**Poisson's ratio and Young's modulus of crystals that contain iron**

The table gives calculated values for 8 crystals that contain iron. It shows the Poisson's ratio and Young's modulus. We used SevenNet-0 in SevenNet for all of them.

```
crystal,structure,Poisson's ratio,Young's modulus (GPa)
KFeF3,cubic perovskite,0.363,45.9
LiFeSnO4,I-4m2,0.354,96.8
Hf2FeNiO6,R3,0.393,80.0
FeCoPt2,Pmmm,0.361,181.7
FeCoPdIr,Pmmm,0.348,142.3
Fe2Ni9Pt,P-3m1,0.370,163.4
Fe2Ni5Rh,Pmmm,0.353,153.6
FeNi2Pt,R-3m,0.372,181.4
```

In this table, the Young's modulus and the Poisson's ratio do not seem to be related. The Young's modulus is highest for FeCoPt2, at 181.7 GPa. It is lowest for KFeF3, at 45.9 GPa.